# Minimum direct gaps for a set of crystals of space group Cmc2_1

We calculated the minimum direct gaps for 15 crystals of space group Cmc2_1 using HSE06@PBE in GPAW, and the results are gathered in the table. The crystal structures were relaxed beforehand with PBEsol, a different method from the one used for the values here. The mean atomic mass column is derived from the formula and is not a computed property.

| crystal | minimum direct gap (eV) | mean atomic mass (u) |
|---|---|---|
| Cs2Te3 | 1.0 | 129.7 |
| ZrGeTe4 | 0.7 | 112.4 |
| Cs2Se3 | 1.5 | 100.5 |
| Cs2PbO3 | 3.0 | 86.8 |
| Ga2InAs3 | 0.9 | 79.8 |
| GePbO2 | 2.6 | 78.0 |
| BaCa2As2 | 1.6 | 73.5 |
| Cs2S3 | 2.4 | 72.4 |
| K2Se3 | 1.5 | 63.0 |
| GeSb2O5 | 3.5 | 49.5 |
| Zr3N2O3 | 4.3 | 43.7 |
| ZnGeO2 | 3.1 | 42.5 |
| MgGeO2 | 3.4 | 32.2 |
| ZrSiO4 | 6.5 | 30.6 |
| B3P2N | 2.7 | 18.1 |

The minimum direct gap spans a range from 0.7 eV for ZrGeTe4 up to 6.5 eV for ZrSiO4, which mark the smallest and largest values in the set. There is a general tendency for a larger minimum direct gap to go with a lower mean atomic mass. Do not expect it to hold for every pair. Cs2PbO3 runs against this trend. Its minimum direct gap is larger than that of K2Se3 (3.0 eV against 1.5 eV), yet its mean atomic mass is higher (86.8 u against 63.0 u). For the 7 entries that contain oxygen, the minimum direct gap averages 3.8 eV. For all other entries the average is 1.5 eV.